## Computed distance to the site's neighbours and maximum gap near the Fermi level of point defects in crystals that contain selenium

Here are 10 point defects in crystals that contain selenium with their distance to the site's neighbours and maximum gap near the Fermi level. None of these numbers were measured. They come from rVV10 calculations run in the unnamed plane-wave code.

| crystal | crystal structure | defect | mean distance to neighbours (Å) | max. gap near the Fermi level (eV) |
|---|---|---|---|---|
| SiSe2 | Ibam | Bi-doped, cell of 48 atoms | 2.8711 | 1.3 |
| WSe2 | P6_3/mmc | As-doped, cell of 24 atoms | 2.5626 | 0.7 |
| HfSe2 | CdI2 type | 25% Te | 2.8164 | 0.7 |
| W2Mo2TeSe7 | Cm | Bi-doped, cell of 48 atoms | 2.9264 | 0.6 |
| Ge2SnPbSe4 | Pm | Sb-doped, +2.25% biaxial strain in the (001) plane, cell of 32 atoms | 2.8255 | 0.5 |
| Bi2Se3 | R-3m | Ga-doped, cell of 35 atoms | 3.1092 | 0.4 |
| Bi3SbTe5Se | Cm | Hg-doped, cell of 40 atoms | 3.2910 | 0.3 |
| MoSe2 | P6_3/mmc | C-doped, cell of 24 atoms | 2.0409 | 0.3 |
| InSe | R3m | 25% Al | 2.5889 | 0.2 |
| HgSe | P3_221 | Sn-doped, cell of 24 atoms | 2.9413 | 0.2 |

There is no obvious pattern between the distance to the site's neighbours and the maximum gap near the Fermi level in these data. At the top for distance to the site's neighbours stands Hg-doped Bi3SbTe5Se, with 3.2910 Å. At the bottom stands C-doped MoSe2, with 2.0409 Å. Bi-doped SiSe2 and Sb-doped Ge2SnPbSe4 have nearly the same distance to the site's neighbours, 2.8711 Å and 2.8255 Å. Their maximum gap near the Fermi level differs clearly, though: 1.3 eV against 0.5 eV.